Table of band gaps, crystals that contain selenium

For 9 crystals that contain selenium, the band gaps were calculated with PBEsol using GPAW 26.7.0. The results are collected in the following table. The structures used here are those obtained from a relaxation with r2SCAN. The column for mean atomic mass requires no calculation of the kind described above. It is determined by the formula.

| crystal | mean atomic mass (u) | band gap (eV) |
|---|---|---|
| InAuSe2 (I4/mcm) | 117.4 | 0.0 |
| CdHg3TeSeS2 (Amm2) | 123.1 | 0.0 |
| In4Cu2AsPSe4 (C222) | 84.0 | 0.0 |
| CuSe (Cmcm) | 71.3 | 0.0 |
| LiNbSe3 (R3c) | 67.4 | 0.6 |
| ZnBeCdSe3 (P3m1) | 70.6 | 1.0 |
| Mg2TeSe (P-4m2) | 63.8 | 1.8 |
| CdSeO4 (Pmn2_1) | 42.6 | 2.1 |
| Ca5MgSe6 (Cm) | 58.2 | 2.9 |

On the whole, the band gap is smaller where the mean atomic mass is higher, though the tendency is not strict. The tendency does not hold for ZnBeCdSe3 and LiNbSe3. Although the mean atomic mass of ZnBeCdSe3 is higher (70.6 u, compared with 67.4 u), its band gap of 1.0 eV is larger than the 0.6 eV of LiNbSe3. As a rule, PBEsol underestimates band gaps in comparison with measurement.